Calculated band gap and electron affinity of films with (100) faces

For 10 films with (100) faces, the table gives band gap and electron affinity. The values come from r2SCAN calculations that I run in VASP 6.6.1. I relaxed the crystal structures beforehand with LDA, a different method from the one behind these values.

<table>
<tr><th>crystal</th><th>crystal structure</th><th>film</th><th>band gap (eV)</th><th>electron affinity (eV)</th></tr>
<tr><td>ZrHfO4(100)</td><td>Pmmn</td><td>7.1 Å</td><td>4.0</td><td>1.93</td></tr>
<tr><td>YSc5N6(100)</td><td>C2/m</td><td>9.6 Å</td><td>0.6</td><td>2.79</td></tr>
<tr><td>ZrO2(100)</td><td>Pca2_1</td><td>10.4 Å</td><td>4.0</td><td>3.64</td></tr>
<tr><td>GaInSb2(100)</td><td>Pmn2_1</td><td>8.8 Å</td><td>1.2</td><td>3.76</td></tr>
<tr><td>Sc2GeTe2Se2(100)</td><td>Imm2</td><td>8.3 Å</td><td>0.5</td><td>3.96</td></tr>
<tr><td>CuAsS(100)</td><td>Pnma</td><td>11.2 Å</td><td>0.3</td><td>4.10</td></tr>
<tr><td>Al3As2P(100)</td><td>I-4m2</td><td>7.9 Å</td><td>1.5</td><td>4.25</td></tr>
<tr><td>GaTlSe2(100)</td><td>I4/mcm</td><td>7.8 Å</td><td>1.2</td><td>4.78</td></tr>
<tr><td>SiGeO4(100)</td><td>Pmn2_1</td><td>8.3 Å</td><td>1.9</td><td>5.23</td></tr>
<tr><td>SnO2(100)</td><td>I4_1/amd</td><td>4.0 Å</td><td>2.4</td><td>5.26</td></tr>
</table>

The electron affinity ranges from 1.93 eV for ZrHfO4(100) up to 5.26 eV for SnO2(100). The band gap tells you little about the electron affinity here. The two show no clear link in this table.